Calculated net spin moment per atom and density of states near the Fermi level for crystals of space group R-3m

For 11 crystals of space group R-3m, we calculated the net spin moment per atom and density of states near the Fermi level with r2SCAN, running VASP. Here is what came out. For the geometry, we relied on structures relaxed earlier with PBEsol.

| crystal | net moment per atom (μB) | DOS within 0.2 eV of the Fermi level (states/eV per atom) |
|---|---|---|
| GdYSb2 | 1.75 | 0.12 |
| Al2Fe5 | 1.65 | 0.63 |
| Fe2SbBr | 1.47 | 1.06 |
| CrFeRh4Ge2 | 1.14 | 0.70 |
| Co2Ni2Pd | 1.11 | 1.07 |
| Co3Sn2 | 0.81 | 0.65 |
| MnGa2Pt4Re | 0.79 | 0.46 |
| CoNi6Pd | 0.77 | 0.97 |
| Ni3Au | 0.53 | 0.94 |
| ZrCrN2 | 0.51 | 0.19 |
| Al2Ru5 | 0.31 | 0.71 |

Put side by side, the net spin moment per atom and density of states near the Fermi level values show no clear pattern. If we take only the 3 crystals that contain iron, their mean net spin moment per atom is 1.42 μB, while the rest of the table averages 0.82 μB.